The distance to the site's neighbours, change in volume per atom and substitution energy of 11 bismuth-doped crystals that contain sulfur were calculated with r2SCAN+rVV10. The program was the unnamed code. The results are in the table.

```
crystal	crystal structure	defect	mean distance to neighbours (Å)	change in volume (%)	substitution energy (eV)
Sn4Pb2Se3S3	Pm	Bi-doped, cell of 24 atoms	3.0821	0.849	1.83
SnPb5Te4S2	Pm	Bi-doped, cell of 24 atoms	3.0764	-0.447	1.20
Mo2Te3S	P3m1	Bi-doped, cell of 24 atoms	2.8730	0.238	0.99
Mo2TeSeS2	P3m1	Bi-doped, cell of 36 atoms	2.8511	1.054	2.20
Ge3SnSe3S	Pm	Bi-doped, cell of 32 atoms	2.7799	0.842	0.59
ZnS	R3m	Bi-doped, cell of 30 atoms	2.7709	3.615	3.42
Mg2InAgS4	I-42m	Bi-doped, cell of 40 atoms	2.7690	2.264	4.68
GeS2	P4_2/nmc	Bi-doped, cell of 24 atoms	2.6846	3.873	1.63
Cu2ZnSnS4	I-42m	Bi-doped, cell of 32 atoms	2.6649	2.635	2.52
NbWS4	P-6m2	Bi-doped, cell of 24 atoms	2.6602	4.091	5.53
Ga3Se2S	P3m1	Bi-doped, cell of 36 atoms	2.6472	1.930	2.67
```

Of all the crystals, Bi-doped NbWS4 has the largest change in volume per atom. It is 4.091 %. At the other end stands Bi-doped SnPb5Te4S2, with -0.447 %. There is a trend. A larger change in volume per atom tends to go with a smaller distance to the site's neighbours.

Compare Bi-doped ZnS and Bi-doped Ga3Se2S. The change in volume per atom is larger for Bi-doped ZnS, 3.615 % against 1.930 %. Still, the distance to the site's neighbours of Bi-doped ZnS is larger, 2.7709 Å against 2.6472 Å. On average, the change in volume per atom is 0.282 % for the crystals that contain tellurium, of which there are 3. It is 2.512 % for the rest. All defects here are neutral, and the energies refer to exchange of atoms with the pure elements.